**Point defects in crystals that contain oxygen and their calculated maximum gap near the Fermi level and distance to the site's neighbours**

For 9 point defects in crystals that contain oxygen, the maximum gap near the Fermi level and distance to the site's neighbours given in the table were obtained from PBE calculations performed with CP2K.

\begin{tabular}{lrrrr}
\hline
crystal & crystal structure & defect & max. gap near the Fermi level (eV) & mean distance to neighbours (Å) \\
\hline
AlInCdO4 & R3m & Sn-doped, cell of 28 atoms & 0.5 & 2.081 \\
WO3 & Im-3 & 25\% Nb & 0.9 & 1.970 \\
TiSi2GeN4O2 & P1 & 25\% Cl & 2.9 & 2.321 \\
Hf2GeSnO8 & Immm & Sc-doped, cell of 36 atoms & 1.8 & 2.108 \\
HfGeSn2O8 & Cmm2 & Sb-doped, cell of 24 atoms & 0.5 & 2.150 \\
Mg3CdO4 & P4/mmm & F-doped, −1\% biaxial strain in the (001) plane, cell of 32 atoms & 0.4 & 2.331 \\
ScZnInO4 & R3m & Ge-doped, cell of 28 atoms & 1.3 & 2.066 \\
BaSrTi2O6 & R3m & 16.7\% F & 1.9 & 2.202 \\
ZrSO & P4/nmm & Se-doped, cell of 24 atoms & 0.8 & 2.952 \\
\hline
\end{tabular}

Among the crystals in the table, Se-doped ZrSO has the largest distance to the site's neighbours (2.952 Å), whereas WO3 with 25% Nb has the smallest (1.970 Å). In this set of crystals, knowing the distance to the site's neighbours gives little indication of the maximum gap near the Fermi level.